Computed maximum shift of a host atom, density of states near the Fermi level and defect formation energy for a set of point defects in crystals that contain tin

For 9 point defects in crystals that contain tin, the maximum shift of a host atom, density of states near the Fermi level and defect formation energy were computed with PBE+D3(BJ) using GPAW, and the results are collected in the following table.

| crystal | crystal structure | defect | max. shift of a host atom (Å) | DOS within 0.4 eV of the Fermi level (states/eV per atom) | defect formation energy (eV) |
|---|---|---|---|---|---|
| ReSnS4 | P-6m2 | S vacancy (next to 3 Sn), cell of 23 atoms | 0.16 | 0.493 | 1.393 |
| TiSnSe4 | P2/m | Ti interstitial, cell of 25 atoms | 0.15 | 0.411 | -2.585 |
| SnTeS | P3m1 | Te-on-S antisite (site 1 of 2), cell of 24 atoms | 0.14 | 0.378 | 0.573 |
| GeSnSe4 | P-3m1 | Sn-on-Se antisite (next to 3 Sn), cell of 24 atoms | 0.32 | 0.360 | 0.141 |
| TiSn3Se8 | P2/m | Se vacancy (site 1 of 3), cell of 23 atoms | 0.24 | 0.354 | 0.863 |
| Sn2TeS3 | P3m1 | S vacancy (site 2 of 3), cell of 23 atoms | 0.36 | 0.329 | 1.297 |
| HfSnTe2Se2 | Pm | Se vacancy (next to 1 Hf and 2 Sn), cell of 23 atoms | 0.82 | 0.311 | 1.494 |
| CuSn3O4 | P4mm | Cu vacancy, cell of 31 atoms | 0.19 | 0.229 | 0.512 |
| TiSnTeS3 | P3m1 | Ti vacancy, cell of 23 atoms | 0.34 | 0.186 | 4.131 |

- Of the crystals listed, the Se vacancy in HfSnTe2Se2 has the largest maximum shift of a host atom, 0.82 Å, and the Te-on-S antisite in SnTeS has the smallest maximum shift of a host atom, 0.14 Å.
- When the crystals are compared in pairs, the one with the larger maximum shift of a host atom usually has the lower density of states near the Fermi level.
- Compare the S vacancy in ReSnS4 and the Te-on-S antisite in SnTeS: the maximum shift of a host atom is larger for the S vacancy in ReSnS4 (0.16 Å against 0.14 Å), whereas the density of states near the Fermi level of the S vacancy in ReSnS4 is higher (0.493 states/eV per atom against 0.378 states/eV per atom). This does not follow the tendency.
- The 4 crystals that contain tellurium have a mean maximum shift of a host atom of 0.41 Å, against 0.21 Å for the rest.

The defect energies are for neutral defects, with atoms exchanged with the pure elements.